This table contains 16 selenium-doped crystals and their substitution energy and maximum gap near the Fermi level, each calculated with PBE in Quantum ESPRESSO.

| crystal | crystal structure | defect | substitution energy (eV) | max. gap near the Fermi level (eV) |
|---|---|---|---|---|
| Si3N4 | P6_3/m | Se-doped, cell of 28 atoms | 6.70 | 1.733 |
| Si2GeN4 | P2_1/m | Se-doped, cell of 28 atoms | 4.70 | 1.364 |
| AsH4F | P6_3mc | Se-doped, cell of 36 atoms | 4.47 | 3.704 |
| ScAlN2 | R-3m | Se-doped, cell of 28 atoms | 3.93 | 0.960 |
| LiCl | wurtzite | Se-doped, cell of 36 atoms | 3.43 | 3.790 |
| Na2HCl | C2/m | Se-doped, +0.5% biaxial strain in the (10-10) plane, cell of 36 atoms | 3.34 | 3.272 |
| Mg2ZnCl6 | – | Se-doped, sheet, cell of 27 atoms | 2.69 | 3.349 |
| RbI | rock salt | Se-doped, cell of 32 atoms | 2.57 | 3.116 |
| Na4AgCl5 | Immm | Se-doped, cell of 30 atoms | 2.35 | 2.272 |
| AlP | zinc blende | Se-doped, cell of 32 atoms | 0.66 | 1.417 |
| AlGaInP3 | Imm2 | Se-doped, cell of 30 atoms | 0.61 | 1.230 |
| Cu3AuSO | R3m | Se-doped, cell of 24 atoms | 0.48 | 1.089 |
| Ga3InP4 | R3m | Se-doped, cell of 32 atoms | 0.46 | 0.648 |
| Na3BP2 | P2_1/c | Se-doped, cell of 24 atoms | 0.46 | 1.268 |
| Al4P3N | P-43m | Se-doped, cell of 32 atoms | 0.06 | 0.495 |
| PbS | rock salt | Se-doped, cell of 32 atoms | 0.02 | 0.486 |

Crystals with a larger maximum gap near the Fermi level tend to have a higher substitution energy. The tendency does not hold for Se-doped Mg2ZnCl6 and Se-doped Si2GeN4. Although Se-doped Mg2ZnCl6 has the larger maximum gap near the Fermi level, 3.349 eV compared with 1.364 eV, its substitution energy of 2.69 eV is lower than the 4.70 eV of Se-doped Si2GeN4. Likewise, Se-doped Na4AgCl5 has a larger maximum gap near the Fermi level than Se-doped ScAlN2 (2.272 eV and 0.960 eV, respectively), while the substitution energy of Se-doped Na4AgCl5 (2.35 eV) is lower than that of Se-doped ScAlN2 (3.93 eV). The defects considered are neutral. Their energies are given relative to the pure elements as the source and sink of atoms.